Worked example with crystals of space group R3m: Fermi velocity and elastic constant C33

In this example, the unnamed code and PBE were used to calculate the Fermi velocity and elastic constant C33 for 6 crystals of space group R3m, and the results are collected in the table below.

| crystal | mean Fermi velocity (×10⁵ m/s) | C33 (GPa) |
|---|---|---|
| TaAlWC | 3.814 | 342 |
| HfAlWC | 3.934 | 282 |
| CaSiGe | 4.263 | 118 |
| InBSb2 | 4.591 | 113 |
| NaZrS2 | 4.800 | 107 |
| InAuSb2 | 5.724 | 53 |

For these crystals, ranking by elastic constant C33 and ranking by Fermi velocity give the same list read backwards, with no exceptions. A quick scan shows that the Fermi velocity ranges from 3.814 ×10⁵ m/s for TaAlWC up to 5.724 ×10⁵ m/s for InAuSb2.